This table collects maximum gap near the Fermi level and maximum shift of a host atom for 8 point defects in crystals that contain tellurium, each calculated with r2SCAN+D3(BJ) in VASP.

```
crystal,crystal structure,defect,max. gap near the Fermi level (eV),max. shift of a host atom (Å)
BiSb3Te6,R3m,"Te vacancy (site 2 of 6), cell of 29 atoms",0.30,0.355
BiTeI,P3m1,"H interstitial, cell of 28 atoms",0.76,0.201
Ga8Te4Se3S,P3m1,"S-on-Te antisite (site 3 of 4), cell of 48 atoms",0.61,0.139
BiSb5Te9,Cm,"Sb vacancy (site 5 of 5), cell of 29 atoms",0.57,0.313
Ga8Te2Se3S3,P1,"Te vacancy (site 2 of 2), cell of 31 atoms",0.46,0.363
BiSb5Te5S4,Cm,"Sb vacancy (site 4 of 5), cell of 29 atoms",0.36,0.673
In2TeSe,P-3m1,"In interstitial, cell of 33 atoms",0.68,0.311
Sb2Te3,R-3m,"Te interstitial, cell of 36 atoms",0.27,1.532
```

Crystals with a larger maximum shift of a host atom mostly have a smaller maximum gap near the Fermi level. Compare the H interstitial in BiTeI with the S-on-Te antisite in Ga8Te4Se3S. The H interstitial in BiTeI has the larger maximum shift of a host atom, 0.201 Å against 0.139 Å, and still its maximum gap near the Fermi level of 0.76 eV is larger than the 0.61 eV of the S-on-Te antisite in Ga8Te4Se3S. The mean maximum gap near the Fermi level is 0.38 eV among the 4 crystals that contain antimony and 0.63 eV among the others. The largest maximum gap near the Fermi level in the table belongs to the H interstitial in BiTeI, at 0.76 eV, and the smallest to the Te interstitial in Sb2Te3, at 0.27 eV.